Table 1 lists the maximum zone-centre phonon frequency without LO shift, formation energy, density and mean nearest-neighbour distance of 19 crystals that contain zinc, calculated at the PET-OMat-S+D3(BJ) level with UPET.

```
crystal      structure  max. phonon at Γ, no LO shift (cm⁻¹)  formation energy (eV/atom)  density (g/cm³)  mean nearest-neighbour distance (Å)
ZnPbTe2           P3m1                                185.05                      −0.245            6.157                                2.815
ZnSnSe2            R3m                                238.34                      −0.399            5.287                                2.565
Zn3Cd3Te4S2         Pm                                291.45                      −0.448            5.461                                2.546
MgZn3Sn2Se6       P31m                                275.13                      −0.530            4.685                                2.540
Zn5Te3Se2        I-4m2                                221.50                      −0.477            5.556                                2.540
Sc2Zn2S5         P-3m1                                377.66                      −1.372            3.790                                2.497
Zn3TeSe2         I-4m2                                220.07                      −0.550            5.448                                2.494
Zn6Te2Se3S        P3m1                                315.38                      −0.563            5.296                                2.455
ZnInCuSe3           Cm                                229.58                      −0.459            5.597                                2.438
ScZnCuSe3           Cm                                293.81                      −0.805            4.863                                2.434
MgZn4Se4S          R3m                                340.89                      −0.795            4.655                                2.426
ZnGaCuSe3           Cm                                261.74                      −0.489            5.466                                2.399
ZnCu2GeSe4         I-4                                256.39                      −0.309            5.582                                2.397
ZnAlCuSe3           Cm                                383.72                      −0.586            4.990                                2.387
ZnCdBrN            R3m                                325.91                      −0.142            6.785                                2.384
Zn3HgSeS3           Pm                                314.81                      −0.628            5.469                                2.381
Zn2PBr             R3m                                352.29                      −0.424            4.301                                2.363
Zn3BeSeS3          R3m                                502.05                      −0.854            4.223                                2.215
ZnGeN2             R3m                                752.46                      −0.158            5.915                                1.880
```

With few exceptions, the maximum zone-centre phonon frequency without LO shift is lower where the mean nearest-neighbour distance is larger. Exceptions do occur. Sc2Zn2S5 has a larger mean nearest-neighbour distance than ZnCu2GeSe4 (2.497 Å against 2.397 Å), yet its maximum zone-centre phonon frequency without LO shift is higher (377.66 cm⁻¹ against 256.39 cm⁻¹). Among the crystals listed, the highest maximum zone-centre phonon frequency without LO shift is found for ZnGeN2, at 752.46 cm⁻¹, while ZnPbTe2 has the lowest, at 185.05 cm⁻¹.